# Band gap, surface energy and ionisation energy of films with (100) faces from calculation

The following table gives the band gap, surface energy and ionisation energy for 17 films with (100) faces. These values come from PBEsol calculations carried out in ABINIT 10.8.3.

```
crystal          crystal structure    film  band gap (eV)  surface energy (J/m²)  ionisation energy (eV)
Sc2O3(100)                    C2/m  17.2 Å           3.49                   1.21                     6.0
Si5C(100)                     Imm2   3.5 Å           0.84                   1.11                     5.2
AlPO4(100)                     I-4  10.1 Å           3.87                   1.09                     8.4
HfTiO4(100)                     C2   9.7 Å           3.06                   1.04                     7.7
AlGa2P3(100)                  Imm2   7.7 Å           1.18                   0.91                     5.5
Al2GaAs3(100)                I-4m2   6.0 Å           0.21                   0.82                     5.3
Ga5SbP4(100)                 I-4m2   7.9 Å           0.47                   0.74                     4.6
Al2Ga2InP5(100)               Imm2   3.9 Å           1.72                   0.71                     5.5
GaInP2(100)                 Pmn2_1   4.0 Å           1.77                   0.61                     5.5
Ga2O3(100)                    C2/m  11.9 Å           2.23                   0.60                     7.1
TeSe(100)                       C2  22.3 Å           0.25                   0.53                     5.1
AlGaO3(100)                   C2/m   5.9 Å           3.18                   0.53                     7.2
SiGeO4(100)                   P2_1   4.4 Å           4.24                   0.47                     8.4
LiAgSe(100)                   P2_1   4.1 Å           1.32                   0.40                     4.0
Sc2GeTe3Se(100)               Imm2   8.6 Å           0.37                   0.31                     4.6
CsSrBr3(100)                  Pnma   8.4 Å           4.20                   0.21                     6.6
Li3ICl2(100)                I4/mmm   3.9 Å           3.48                   0.14                     5.4
```

Of the crystals in the table, SiGeO4(100) has the largest band gap (4.24 eV) and Al2GaAs3(100) the smallest band gap (0.21 eV). Where the ionisation energy is higher, the band gap is usually larger too. The trend does not hold for Al2GaAs3(100) and LiAgSe(100). Although the ionisation energy of Al2GaAs3(100) is higher (5.3 eV compared with 4.0 eV), its band gap is smaller, at 0.21 eV against 1.32 eV. Crystals that contain oxygen, 6 in number, have a mean band gap of 3.35 eV, whereas the others have one of 1.44 eV.